The elastic constant C12, minimum optical phonon frequency, elastic constant C44 and shear modulus of crystals that contain aluminium

This section collects the elastic constant C12, minimum optical phonon frequency, elastic constant C44 and shear modulus of 7 crystals that contain aluminium. Every value was obtained from MACE-MPA-0 calculations carried out in MACE 0.3.16.

```
crystal,structure,C12 (GPa),min. optical phonon at Γ (cm⁻¹),C44 (GPa),shear modulus (GPa)
Ti3AlCu4,Im-3m,114.21,-64.73,76,24
Al5NiPt2Ru2,P4mm,149.34,54.35,92,67
HfAl8Co4,I4/mmm,68.27,75.10,60,84
Sr2AlO4,I4/mmm,65.99,113.70,51,52
AlCoCuRh,F-43m,154.13,173.72,108,67
Al3Mo,I4/mmm,187.87,181.74,113,82
LiAlO2,R-3m,108.31,247.76,65,106
```

- The two ends of the range in shear modulus are marked by LiAlO2, with 106 GPa, and by Ti3AlCu4, with 24 GPa.
- Sorting the crystals by minimum optical phonon frequency reveals a general tendency for the shear modulus to be higher where the minimum optical phonon frequency is higher.
- The trend does not hold for every pair. For AlCoCuRh the minimum optical phonon frequency is 173.72 cm⁻¹, higher than the 75.10 cm⁻¹ of HfAl8Co4, but the shear modulus of AlCoCuRh is 67 GPa, which is lower than the 84 GPa found for HfAl8Co4.

Where the table gives a phonon frequency below zero, this is an imaginary frequency rather than a real one. It tells us that the structure, as given, is not stable.